For 8 films with (001) faces, we calculated the surface energy, density of states near the Fermi level, work function and mean nearest-neighbour distance with PBE as implemented in Quantum ESPRESSO.

```json
[
  {"crystal": "SiC(001)", "crystal structure": "rock salt", "film": "8.1 Å", "surface energy (J/m²)": 1.319, "DOS within 0.2 eV of the Fermi level (states/eV per atom)": 0.30, "work function (eV)": 4.7, "mean nearest-neighbour distance (Å)": 2.02},
  {"crystal": "TiN(001)", "crystal structure": "rock salt", "film": "17.0 Å", "surface energy (J/m²)": 1.228, "DOS within 0.2 eV of the Fermi level (states/eV per atom)": 0.43, "work function (eV)": 2.9, "mean nearest-neighbour distance (Å)": 2.09},
  {"crystal": "LaTe(001)", "crystal structure": "rock salt", "film": "9.7 Å", "surface energy (J/m²)": 0.365, "DOS within 0.2 eV of the Fermi level (states/eV per atom)": 0.59, "work function (eV)": 2.7, "mean nearest-neighbour distance (Å)": 3.15},
  {"crystal": "PtIrSi2(001)", "crystal structure": "P2_1/m", "film": "6.1 Å", "surface energy (J/m²)": 1.746, "DOS within 0.2 eV of the Fermi level (states/eV per atom)": 0.39, "work function (eV)": 4.4, "mean nearest-neighbour distance (Å)": 2.40},
  {"crystal": "PdSe2(001)", "crystal structure": "Pa-3", "film": "6.2 Å", "surface energy (J/m²)": 0.178, "DOS within 0.2 eV of the Fermi level (states/eV per atom)": 0.26, "work function (eV)": 5.1, "mean nearest-neighbour distance (Å)": 2.49},
  {"crystal": "MgPb(001)", "crystal structure": "C2/m", "film": "16.1 Å", "surface energy (J/m²)": 0.351, "DOS within 0.2 eV of the Fermi level (states/eV per atom)": 0.40, "work function (eV)": 3.9, "mean nearest-neighbour distance (Å)": 3.19},
  {"crystal": "Co3NiSi4(001)", "crystal structure": "P2_1", "film": "8.9 Å", "surface energy (J/m²)": 1.385, "DOS within 0.2 eV of the Fermi level (states/eV per atom)": 0.50, "work function (eV)": 4.7, "mean nearest-neighbour distance (Å)": 2.31},
  {"crystal": "NiB(001)", "crystal structure": "Cmcm", "film": "7.5 Å", "surface energy (J/m²)": 2.518, "DOS within 0.2 eV of the Fermi level (states/eV per atom)": 0.37, "work function (eV)": 5.1, "mean nearest-neighbour distance (Å)": 1.93}
]
```

The surface energy mostly decreases as the mean nearest-neighbour distance increases, so a larger mean nearest-neighbour distance usually means a lower surface energy. The tendency does not hold for PtIrSi2(001) and SiC(001). Although PtIrSi2(001) has a larger mean nearest-neighbour distance, 2.40 Å compared with 2.02 Å, its surface energy of 1.746 J/m² is higher than the 1.319 J/m² of SiC(001). Of all crystals listed, NiB(001) has the highest surface energy (2.518 J/m²), while PdSe2(001) has the lowest surface energy (0.178 J/m²).